The following table holds 12 crystals of four elements together with their shear modulus, formation energy and mean nearest-neighbour distance, all calculated by me with PET-OMat-S+D3(BJ) in UPET 0.3.1. Whether all of these crystals can be made is not something these calculations show, and some exist only on paper.

| crystal | shear modulus (GPa) | formation energy (eV/atom) | mean nearest-neighbour distance (Å) |
|---|---|---|---|
| ZrHfNi2Sn2 (R3m) | 79.48 | -0.70 | 2.614 |
| Bi4Se3SCl4 (Pm) | 13.74 | -0.81 | 2.805 |
| YSc4Al2N7 (R3m) | 138.06 | -1.80 | 2.188 |
| In4Sb2AsP (P-42m) | 22.19 | -0.07 | 2.664 |
| AlGaIn4Sb6 (Cm) | 20.22 | -0.03 | 2.732 |
| ZrHf2SeS5 (Cm) | 27.66 | -1.64 | 2.549 |
| LiYNCl (R3m) | 27.94 | -1.79 | 2.370 |
| Y2ScInN4 (Cccm) | 110.68 | -1.42 | 2.331 |
| ZnCd3SeS3 (Pmm2) | 18.80 | -0.68 | 2.451 |
| Zn4Te2SeS (Pm) | 22.47 | -0.52 | 2.443 |
| Al2In4As3P3 (Cm) | 31.28 | -0.26 | 2.472 |
| Cs6ZnSnTe6 (Cm) | 4.18 | -0.85 | 3.131 |

The shear modulus ranges from 4.18 GPa for Cs6ZnSnTe6 up to 138.06 GPa for YSc4Al2N7. The mean nearest-neighbour distance and the shear modulus tend to move in opposite directions: where the mean nearest-neighbour distance is larger, the shear modulus is mostly lower. I note an exception in ZrHfNi2Sn2 and Zn4Te2SeS: ZrHfNi2Sn2 has the larger mean nearest-neighbour distance (2.614 Å, against 2.443 Å for Zn4Te2SeS), while its shear modulus of 79.48 GPa is higher than the 22.47 GPa of Zn4Te2SeS. The mean shear modulus is 92.23 GPa among the 3 crystals that contain yttrium and 26.67 GPa among the others.